## Table of basal-plane Drude plasma energy, basal-plane product of resistivity and mean free path and volume per atom for crystals of space group I4/mmm

Each row is one of 7 crystals of space group I4/mmm. The columns give the basal-plane Drude plasma energy, basal-plane product of resistivity and mean free path and volume per atom. These are calculated values (r2SCAN, the unnamed code).

```
crystal   basal-plane Drude plasma energy (eV)  basal-plane product of resistivity and mean free path (×10⁻¹⁶ Ω m²)  volume per atom (Å³)
LaRh2Ge2                                  3.24                                                               23.243                 18.68
InCuAu2                                   8.75                                                                8.848                 16.97
TaW2                                      6.80                                                                9.596                 16.49
TiGa2                                     6.01                                                                8.554                 15.98
Sc2BC2                                    2.94                                                               20.693                 11.84
ZrNb2CN2                                  8.25                                                                5.940                 11.44
Ta2NbC3                                   8.13                                                                6.838                 11.16
```

- Crystals with a larger volume per atom tend to have a larger basal-plane product of resistivity and mean free path as well.
- The trend is not strict. For InCuAu2 the volume per atom is 16.97 Å³, for Sc2BC2 it is 11.84 Å³. So InCuAu2 has the larger volume per atom. But the basal-plane product of resistivity and mean free path of InCuAu2 (8.848 ×10⁻¹⁶ Ω m²) is smaller than that of Sc2BC2 (20.693 ×10⁻¹⁶ Ω m²).
- Split the table into two groups. The 3 crystals that contain carbon have a mean volume per atom of 11.48 Å³. The rest have a mean of 17.03 Å³.
- Of all crystals in the table, LaRh2Ge2 has the largest volume per atom (18.68 Å³). Ta2NbC3 has the smallest volume per atom (11.16 Å³).